## Crystals that contain tin compared by band gaps

For 6 crystals that contain tin, the band gaps were calculated with LDA+U, using VASP. The results are collected in the table that follows. The atomic positions and cell shapes come from a prior relaxation at the PBE+D3(BJ) level. Unlike the other columns, the mean atomic mass was not calculated but derived from each formula.

```
crystal,band gap (eV),mean atomic mass (u)
CuSnO2 (P4mm),0.00,54
V2Sn2SeS7 (P3m1),0.00,54
ZnSn3O4 (P-1),0.84,61
ZnSn3O4 (Fmm2),1.18,61
VSnS4 (P3m1),0.00,50
ZnSn3O4 (Pmm2),0.50,61
```

Separating out the 3 crystals that contain zinc gives an average band gap of 0.84 eV for this group and 0.00 eV for all others. There is a general tendency for the band gap to be larger where the mean atomic mass is higher.